Crystals that contain zirconium and their calculated minimum direct gap and volume per atom

Listed below are the minimum direct gap and volume per atom of 14 crystals that contain zirconium, as calculated using BLYP and the SIESTA 5.4.2 code.

```
crystal,minimum direct gap (eV),volume per atom (Å³)
Zr2HfPb3O9 (Cmmm),2.5,15.121
MgZrAlIr (F-43m),1.3,17.457
SrZrO3 (I4/mcm),3.6,14.634
ZrSiO4 (I4_1/a),4.1,10.389
ZrSnPb2O6 (P4mm),2.1,15.395
MgZrInIr (F-43m),1.1,19.070
ZrHfO4 (P-4m2),4.2,11.902
ZrTiO4 (I4_1/amd),3.2,12.932
NaLaZr2O6 (I-42m),3.5,14.282
CaZrO3 (I4/mcm),3.6,13.866
Sr2ZrO4 (I4/mmm),3.3,16.337
BaCaZr2O6 (P4/mmm),3.5,15.169
ZrHfPb2O6 (P4mm),2.7,15.326
ZrHfO4 (P2_1/c),3.5,13.281
```

The largest minimum direct gap in the table is that of ZrHfO4 (P-4m2), at 4.2 eV, whereas MgZrInIr, at 1.1 eV, has the smallest. For most of the crystals, a larger minimum direct gap goes together with a smaller volume per atom. An exception is SrZrO3: its minimum direct gap (3.6 eV) is larger than that of ZrTiO4 (3.2 eV), yet its volume per atom (14.634 Å³) is larger than that of ZrTiO4 (12.932 Å³).